Crystals of four elements: net spin moment per atom and band gap

The net spin moment per atom and band gap of 6 crystals of four elements follow. They were calculated with CP2K, using LDA. The crystal structures were relaxed beforehand with a different method, r2SCAN. Unlike the other columns, the mean atomic mass follows from the formula.

| crystal | structure | net moment per atom (μB) | mean atomic mass (u) | band gap (eV) |
|---|---|---|---|---|
| Mg2ZnNiO4 | Pm | 0.25 | 29.58 | 0.00 |
| GaInCuO4 | R3m | 0.15 | 44.58 | 0.00 |
| Co6Ni2Si3Ge | Pm | 0.22 | 52.32 | 0.00 |
| LaFe2BiO6 | R-3 | 1.00 | 55.56 | 0.38 |
| La2Mn2Se2O3 | I4/mmm | 0.00 | 65.96 | 0.53 |
| LaFeBi2O6 | R3 | 0.50 | 70.87 | 1.15 |

The band gap and the mean atomic mass tend to rise together. A larger band gap usually comes with a higher mean atomic mass.

Some of these crystals exist only as calculations. Whether all of them can be made is not shown here.